## Calculated values for crystals that contain oxygen, maximum atomic spin moments

This memo covers 7 crystals that contain oxygen. Their maximum atomic spin moments come from PW91 calculations run in PySCF and are given in the table that follows. Structural relaxation was done separately, with PBEsol, ahead of the calculations reported here. The mean atomic mass is listed for reference only. It is taken from the formula and was not calculated.

| crystal | structure | mean atomic mass (u) | max. spin moment of an atom (μB) |
|---|---|---|---|
| RuPbO3 | cubic perovskite | 71 | 0.84 |
| PrO2 | fluorite | 58 | 1.83 |
| PrO2 | rutile | 58 | 1.70 |
| CdCoO3 | P4/mmm | 44 | 1.73 |
| CdCoO3 | cubic perovskite | 44 | 1.81 |
| MnInO3 | P6_3/mmc | 44 | 3.87 |
| MnAlIn2O6 | P-6m2 | 41 | 3.70 |

Of the crystals listed, MnInO3 has the largest maximum atomic spin moment (3.87 μB) and RuPbO3 has the smallest maximum atomic spin moment (0.84 μB). Sorting by maximum atomic spin moment and by mean atomic mass gives broadly opposite orders, since crystals with a larger maximum atomic spin moment tend to have a lower mean atomic mass.

PrO2 (fluorite) and CdCoO3 (P4/mmm) go against this tendency. The maximum atomic spin moment of PrO2 (fluorite) (1.83 μB) is larger than that of CdCoO3 (P4/mmm) (1.73 μB), yet its mean atomic mass (58 u) is higher than the mean atomic mass of CdCoO3 (P4/mmm) (44 u). PrO2 (fluorite) and CdCoO3 (cubic perovskite) are close in maximum atomic spin moment, at 1.83 μB and 1.81 μB, while their mean atomic mass differs noticeably: 58 u for PrO2 (fluorite), 44 u for CdCoO3 (cubic perovskite).